The table lists formation energy, effective hole mass and band gap for 6 crystals that contain phosphorus, calculated with PBE in SIESTA 5.4.2. The mean atomic mass is not a result of the calculations, but follows directly from the chemical formula.

| crystal | structure | formation energy (eV/atom) | mean atomic mass (u) | hole mass (mₑ) | band gap (eV) |
|---|---|---|---|---|---|
| Ga5As2P3 | R3m | -0.385 | 59 | 0.13 | 0.8 |
| BaLa3P3S | P-6m2 | -1.456 | 85 | 0.39 | 0.8 |
| Al3Ga2SbP4 | Cm | -0.439 | 47 | 0.32 | 0.7 |
| Al3Ga2BP6 | P3m1 | -0.375 | 35 | 0.33 | 0.6 |
| Ga2AsP | P2_1/m | -0.245 | 61 | 0.13 | 0.5 |
| GaInBP3 | Cm | -0.084 | 48 | 0.36 | 0.3 |

Crystals with a higher formation energy tend to have a smaller band gap, though not in every case. The comparison of Ga5As2P3 with Al3Ga2SbP4 runs against the tendency: the formation energy of Ga5As2P3 is higher (-0.385 eV/atom against -0.439 eV/atom), whereas its band gap is larger (0.8 eV against 0.7 eV).